# A worked example: volume per atom and band gap in crystals of space group C2/m that contain oxygen

Here we look at 6 crystals of space group C2/m that contain oxygen. For each one, the volume per atom and band gap were computed with PBEsol, using VASP, and the results are collected in the table.

| crystal | volume per atom (Å³) | band gap (eV) |
|---|---|---|
| BaZrAg2O4 | 17.835 | 2.096 |
| Zr3Nb2O10 | 10.541 | 0.000 |
| BaV2Cu3H2O10 | 11.519 | 0.000 |
| Mn5O8 | 9.983 | 0.000 |
| Y3GaCu4O8 | 14.068 | 1.430 |
| NaAgO2 | 12.994 | 0.660 |

Of all the crystals listed, BaZrAg2O4 has the largest volume per atom and Mn5O8 the smallest volume per atom, with 17.835 Å³ and 9.983 Å³. Sort the rows by volume per atom and the band gap mostly climbs along with it, so a larger volume per atom usually means a larger band gap. As a rule, band gaps from PBEsol come out smaller than the measured ones.